Using VASP 6.6.1 with PBE+D3(BJ), I obtained net spin moments per atom for 11 crystals that contain sulfur. These are listed in the table. Unlike the other values, the mean atomic mass follows from the formula alone.

```
crystal,mean atomic mass (u),net moment per atom (μB)
Hf3VS8 (P2/m),70,0.084
VSbS4 (P-6m2),50,0.127
VW3Se4S4 (P3m1),87,0.066
VW3Se7S (P3m1),99,0.071
HfVS4 (C2/m),60,0.167
V4Se7S (P3m1),66,0.269
VWS4 (R3m),61,0.115
VMoTeSeS2 (P3m1),70,0.113
ZrVSeS3 (P3m1),53,0.167
Hf2VSe2S4 (Cm),77,0.121
HfVS4 (P2/c),60,0.168
```

On the whole, a larger net spin moment per atom goes with a lower mean atomic mass in this table. V4Se7S and VSbS4 are an exception. V4Se7S has the larger net spin moment per atom (0.269 μB against 0.127 μB). Yet its mean atomic mass is higher, at 66 u against 50 u.